For 11 crystals of two elements, mean nearest-neighbour distance, density and density of states near the Fermi level were calculated with PBE+rVV10L in VASP 6.6.1 and are tabulated below. The mean atomic mass requires no calculation beyond the formula.

\begin{tabular}{lrrrrr}
\hline
crystal & structure & mean nearest-neighbour distance (Å) & mean atomic mass (u) & density (g/cm³) & DOS within 0.2 eV of the Fermi level (states/eV per atom) \\
\hline
NbB2 & P6/mmm & 2.01 & 38.2 & 6.9 & 0.342 \\
NbN & WC type & 2.23 & 53.5 & 8.2 & 0.112 \\
ZrV2 & cubic Laves & 2.74 & 64.4 & 6.5 & 2.031 \\
RuSi & CsCl type & 2.54 & 64.6 & 8.5 & 0.148 \\
GaIn2 & I4/mmm & 3.13 & 99.8 & 6.9 & 0.411 \\
NbPd3 & I4/mmm & 2.77 & 103.0 & 11.1 & 0.483 \\
HfTi & Cmmm & 2.93 & 113.2 & 9.6 & 1.898 \\
ZrHf & Cmmm & 3.09 & 134.9 & 10.0 & 1.603 \\
InPt3 & Cu3Au type & 2.85 & 175.0 & 17.7 & 0.779 \\
Pb4As & I4/mmm & 3.24 & 180.7 & 10.4 & 0.505 \\
Hf2Au & I4/mmm & 2.97 & 184.7 & 15.1 & 0.360 \\
\hline
\end{tabular}

Among these crystals, Pb4As shows the largest mean nearest-neighbour distance and NbB2 the smallest, with 3.24 Å and 2.01 Å. A larger mean nearest-neighbour distance tends to go with a higher mean atomic mass. Counter to this, the mean atomic mass of GaIn2 (99.8 u) is lower than that of InPt3 (175.0 u), although GaIn2 has the larger mean nearest-neighbour distance (3.13 Å against 2.85 Å). HfTi and Hf2Au match closely in mean nearest-neighbour distance, at 2.93 Å and 2.97 Å, yet their mean atomic masses are 113.2 u and 184.7 u.